Using GPAW with HSE06@PBE, we calculated the minimum direct gap, electron affinity and ionisation energy of 11 films with (001) faces that contain sulfur. The table summarises these values. The crystal structures were not relaxed with the same method. That step had already been done with r2SCAN.

| crystal | crystal structure | film | minimum direct gap (eV) | electron affinity (eV) | ionisation energy (eV) |
|---|---|---|---|---|---|
| Li2SO4(001) | P2_1/c | 7.9 Å | 7.5 | 0.847 | 8.3 |
| MgS(001) | rock salt | 10.4 Å | 4.3 | 2.232 | 6.2 |
| CsGaS2(001) | C2/c | 8.3 Å | 3.8 | 2.303 | 6.1 |
| ZnS(001) | P4_2/mnm | 15.2 Å | 3.5 | 3.315 | 6.8 |
| AlGaS3(001) | C2/m | 6.8 Å | 3.3 | 4.250 | 7.3 |
| Na4ZnCdS4(001) | I222 | 5.4 Å | 3.2 | 2.382 | 5.6 |
| Na3SbS4(001) | I-43m | 10.7 Å | 3.2 | 3.805 | 7.0 |
| BaMoS4(001) | I4_1/a | 4.1 Å | 2.9 | 3.677 | 6.5 |
| SnS2(001) | Fd-3m | 10.4 Å | 1.8 | 4.784 | 6.6 |
| Pb4TeSe2S(001) | C2/m | 14.2 Å | 1.7 | 3.993 | 5.6 |
| PbS(001) | rock salt | 14.8 Å | 1.2 | 3.385 | 4.6 |

For the electron affinity, the two extremes are SnS2(001), at 4.784 eV, and Li2SO4(001), at 0.847 eV. There is a general tendency for the minimum direct gap to be smaller in crystals whose electron affinity is larger. Not every pair follows this. Although AlGaS3(001) has a larger electron affinity than PbS(001) (4.250 eV against 3.385 eV), its minimum direct gap is larger (3.3 eV against 1.2 eV).